I computed effective electron mass and band gap for 7 crystals that contain sulfur with LDA, using CP2K. The results are in the table. Before computing the values, I relaxed the structures with PBEsol. The mean atomic mass column comes straight from the formula.

```
crystal       structure  electron mass (mₑ)  mean atomic mass (u)  band gap (eV)
MgZn5Te3S3         P3m1                0.11                  69.2          0.322
Pb5Te2S3           R-3m                0.11                 138.7          0.342
Zn6Cd2TeSeS6         Pm                0.12                  63.5          0.438
Hg6Pb2Te6SeS        R3m                0.24                 155.9          0.306
Cu4BiSb3S8           Pm                0.56                  67.8          0.463
Sc2AlInS6            R3                0.64                  42.4          1.207
MnS                R-3m                0.74                  43.5          0.539
```

The band gap ranges from 0.306 eV for Hg6Pb2Te6SeS to 1.207 eV for Sc2AlInS6. Where the band gap is larger, the mean atomic mass is mostly lower. Pb5Te2S3 and MgZn5Te3S3 go against this. Pb5Te2S3 has the larger band gap (0.342 eV against 0.322 eV), yet its mean atomic mass is higher: 138.7 u against 69.2 u. The 4 crystals that contain tellurium have a mean band gap of 0.352 eV. The others average 0.736 eV. The band gaps here are from LDA, which usually underestimates them relative to measurement. I cannot tell from these calculations whether every crystal here can be made. Some of them exist only on paper.